Calculated formation energy and band gap of crystals that contain lithium

The table lists 11 crystals that contain lithium with their formation energy and band gap. All values were calculated with PBEsol in Quantum ESPRESSO 7.5.

```
crystal           formation energy (eV/atom)  band gap (eV)
LiNiO2 (C2/m)                          -1.34           0.00
NaLiTa2O6 (Amm2)                       -2.68           2.52
Li7TiO6 (R3)                           -2.09           0.00
LiHf2InO6 (R3)                         -2.86           4.00
Li2Mg3Au (P-3m1)                       -0.32           0.00
LiIr3 (Imm2)                           -0.13           0.00
LiSc (C2/m)                             0.22           0.00
LiNb2O5 (Pmmn)                         -2.56           0.00
LiNbSe3 (C2/m)                         -0.78           0.00
Li4Zr3Ti (I4mm)                         0.11           0.00
LiC (rock salt)                         1.99           0.00
```

The formation energy mostly falls as the band gap rises. Crystals with a larger band gap usually show a lower formation energy. The mean formation energy is -2.31 eV/atom for the 5 crystals that contain oxygen. It is 0.18 eV/atom for the remaining crystals. The largest value of the formation energy is 1.99 eV/atom, for LiC. The smallest is -2.86 eV/atom, for LiHf2InO6. Band gaps calculated with PBEsol are usually smaller than measured ones.